The table lists the basal-plane product of resistivity and mean free path, mean nearest-neighbour distance and Fermi velocity of 10 crystals that contain platinum, calculated with r2SCAN in VASP.

| crystal | structure | basal-plane product of resistivity and mean free path (×10⁻¹⁶ Ω m²) | mean nearest-neighbour distance (Å) | mean Fermi velocity (×10⁵ m/s) |
|---|---|---|---|---|
| TiCuPtW | P4mm | 8.68 | 2.647 | 2.23 |
| Pt2Mo | I4/mmm | 26.37 | 2.740 | 2.41 |
| Ti2AlPt | P3m1 | 10.39 | 2.699 | 2.71 |
| PdPt | P4/mmm | 4.22 | 2.774 | 3.40 |
| PtRu | WC type | 5.38 | 2.716 | 3.65 |
| NbPt | NiAs type | 8.85 | 2.685 | 3.83 |
| PtIr | R-3m | 4.43 | 2.747 | 5.00 |
| NbPt2 | I4/mmm | 14.67 | 2.749 | 5.06 |
| TaPt2 | I4/mmm | 14.15 | 2.743 | 5.53 |
| Cu2AgPt | I4/mmm | 12.35 | 2.639 | 9.34 |

No clear link between the basal-plane product of resistivity and mean free path and the Fermi velocity appears in these data. The largest basal-plane product of resistivity and mean free path in the table belongs to Pt2Mo, at 26.37 ×10⁻¹⁶ Ω m², and the smallest to PdPt, at 4.22 ×10⁻¹⁶ Ω m².